Calculated mean nearest-neighbour distance, maximum zone-centre phonon frequency without LO shift and minimum direct gap for crystals of two elements

The mean nearest-neighbour distance, maximum zone-centre phonon frequency without LO shift and minimum direct gap below were calculated for 16 crystals of two elements with PBE+D3, using Quantum ESPRESSO 7.5.

| crystal | structure | mean nearest-neighbour distance (Å) | max. phonon at Γ, no LO shift (cm⁻¹) | minimum direct gap (eV) |
|---|---|---|---|---|
| KCl | rock salt | 3.1895 | 120 | 5.051 |
| LiI | rock salt | 2.9676 | 135 | 4.421 |
| SrS | rock salt | 3.0054 | 180 | 2.941 |
| CaS | rock salt | 2.8338 | 225 | 3.148 |
| MgS | rock salt | 2.5969 | 238 | 3.760 |
| CuCl | wurtzite | 2.2981 | 267 | 0.628 |
| InP | zinc blende | 2.5650 | 292 | 0.534 |
| MgBr2 | CdI2 type | 2.6858 | 297 | 4.307 |
| LiCl | wurtzite | 2.3485 | 385 | 6.097 |
| AlP | wurtzite | 2.3696 | 435 | 2.409 |
| Na2O | Pn-3m | 2.1732 | 435 | 0.660 |
| AlN | P6_3/mmc | 1.9060 | 692 | 3.357 |
| Li2O | Pn-3m | 1.7776 | 782 | 3.353 |
| SiC | wurtzite | 1.8864 | 827 | 3.970 |
| BeO | wurtzite | 1.6468 | 872 | 7.671 |
| BN | zinc blende | 1.5650 | 1038 | 8.826 |

Where the maximum zone-centre phonon frequency without LO shift is higher, the mean nearest-neighbour distance is usually smaller. Compare MgBr2 and CuCl: the maximum zone-centre phonon frequency without LO shift of MgBr2 is higher (297 cm⁻¹ against 267 cm⁻¹), but its mean nearest-neighbour distance is larger (2.6858 Å against 2.2981 Å). With one element replaced by the next in its group, the maximum zone-centre phonon frequency without LO shift goes down each time: MgS 238 cm⁻¹, CaS 225 cm⁻¹, SrS 180 cm⁻¹. BN has the highest maximum zone-centre phonon frequency without LO shift in the table, 1038 cm⁻¹, and KCl the lowest maximum zone-centre phonon frequency without LO shift, 120 cm⁻¹. Crystals that contain oxygen (3 in the table) average 696 cm⁻¹ in maximum zone-centre phonon frequency without LO shift, the rest 395 cm⁻¹.